Listed below are 11 crystals of space group P3m1 with their band gap, density and Debye temperature. All values were computed with PBEsol using CP2K 2026.2.

```
crystal	band gap (eV)	density (g/cm³)	elastic Debye temperature (K)
Hg4TeSe2S	0.0	7.74	139.2
ZnSnN2	0.0	6.30	425.1
AlAgTe2	0.0	6.05	179.7
CdGeSbN	0.0	5.96	220.9
Cd4TeSe2S	0.0	5.45	174.8
MoSiC2	0.0	5.32	648.7
Al2InN3	1.1	4.76	600.9
SiGe2	0.4	4.26	406.9
Al2GaN3	2.9	4.20	769.3
SiC2	1.2	3.24	1262.9
SrAlSiH	0.5	3.20	456.9
```

Where the Debye temperature is higher, the band gap is mostly larger too. MoSiC2 and SiGe2 depart from this. MoSiC2 has the higher Debye temperature (648.7 K against 406.9 K), yet its band gap is smaller (0.0 eV against 0.4 eV). Of all entries, SiC2 has the highest Debye temperature, at 1262.9 K. Hg4TeSe2S has the lowest, at 139.2 K. Dividing the table by whether the crystals contain tellurium gives 3 crystals with a mean Debye temperature of 164.6 K and a remainder with a mean of 599.0 K. Band gaps calculated with PBEsol are usually smaller than measured ones.